Calculations with r2SCAN in VASP 6.6.1 gave the mean nearest-neighbour distance and band gap shown here. The set covers 12 crystals that contain gallium.

```
crystal               mean nearest-neighbour distance (Å)  band gap (eV)
GaIn3Sb2As2 (Pmm2)                                   2.65           0.00
V5MnGa2Co8 (Amm2)                                    2.45           0.00
GaInCdS4 (P222)                                      2.36           2.00
ScGaIn2N4 (C2/m)                                     2.22           1.31
Al3GaB2N6 (P3m1)                                     1.72           4.06
Ga3InCd2S8 (C2)                                      2.32           1.53
Al2GaAuSb4 (Cm)                                      2.65           0.00
CsRbGa2S4 (C2)                                       2.62           3.65
AlGaIn2As3P (Pmm2)                                   2.48           0.93
GaInCdS4 (Ama2)                                      2.33           1.68
GaInAs2 (I-42d)                                      2.51           0.43
Ga2In4Sb3As3 (P-4m2)                                 2.63           0.00
```

A larger band gap usually goes with a smaller mean nearest-neighbour distance in this table. Compare CsRbGa2S4 and ScGaIn2N4. CsRbGa2S4 has the larger band gap, 3.65 eV against 1.31 eV. Its mean nearest-neighbour distance, 2.62 Å, is still larger than the 2.22 Å of ScGaIn2N4.